The table below lists the density and volume per atom of 15 crystals of space group I4/mmm, and every value in it was calculated with PBE in the unnamed plane-wave code.

| crystal | density (g/cm³) | volume per atom (Å³) |
|---|---|---|
| Rb3Mg | 1.81 | 64.44 |
| B5C2 | 2.60 | 7.12 |
| Sr3Be | 2.87 | 39.35 |
| AlC | 3.32 | 9.74 |
| Mg2Te3O | 3.92 | 31.63 |
| Ba2H | 4.36 | 35.00 |
| Ga2BAs3 | 4.74 | 21.90 |
| ZrAl2N3 | 5.13 | 10.10 |
| Zr2Ti3N5 | 6.12 | 10.74 |
| CaTl2H2 | 6.79 | 22.06 |
| Al4Ru3 | 7.09 | 13.75 |
| CePd2Si2 | 7.66 | 17.75 |
| Ga3Mo | 8.20 | 15.44 |
| TaGa2 | 10.67 | 16.62 |
| Hf | 13.14 | 22.55 |

The density and the volume per atom do not seem to follow each other in any clear way for the crystals listed. Density depends on just two quantities: the mean atomic mass and the volume per atom. Dividing the first, in u, by the second, in Å³, and multiplying by 1.6605 gives the density in g/cm³. If we sort the table by volume per atom, Rb3Mg comes out on top with 64.44 Å³, and B5C2 sits at the bottom with 7.12 Å³. It can also help to split the table into groups. The 3 crystals that contain aluminium have a mean volume per atom of 11.20 Å³, while the rest have a mean of 25.38 Å³.